Listed here are 12 crystals that contain tantalum together with their volume per atom, density of states near the Fermi level and density, each calculated with r2SCAN+rVV10 in VASP 6.6.1.

```
crystal            structure  volume per atom (Å³)  DOS within 0.2 eV of the Fermi level (states/eV per atom)  density (g/cm³)
KTaSe3      cubic perovskite                26.017                                                       0.38             5.83
TaSi3Ge2C2              P3m1                14.809                                                       0.34             6.09
TiTaAl2                 Pmmm                16.194                                                       0.55             7.25
Ba2ZrTaO6              Fm-3m                14.198                                                       0.20             7.52
TaPtSe4                 P2/m                22.909                                                       0.51             8.36
TaW2Se4S2               P3m1                20.319                                                       0.44             8.43
TaNbP2                    Cm                15.898                                                       0.16             8.77
TiTa2Si2              P4/mbm                15.300                                                       0.25            10.11
Hf2TaNbN4               Pmm2                11.062                                                       0.28            12.89
Ta3C2                   R-3m                12.705                                                       0.27            14.82
TaN                NiAs type                10.750                                                       0.24            15.06
TaCo2Ir               P4/mmm                12.797                                                       0.62            15.93
```

TaCo2Ir shows the highest density, 15.93 g/cm³, whereas KTaSe3 shows the lowest, 5.83 g/cm³. In most cases, a crystal with a larger volume per atom has a lower density. Comparing TaW2Se4S2 with TaSi3Ge2C2 gives a counterexample. The volume per atom is larger for TaW2Se4S2 (20.319 Å³ against 14.809 Å³), while the density is higher (8.43 g/cm³ against 6.09 g/cm³). Density follows from the mean atomic mass and the volume per atom. For TaW2Se4S2 the heavier atoms, at 103 u on average against 54 u for TaSi3Ge2C2, more than compensate for its larger volume per atom, so TaW2Se4S2 is the denser. Averaged over the 3 crystals that contain selenium, the density is 7.54 g/cm³. For the others the average is 10.94 g/cm³.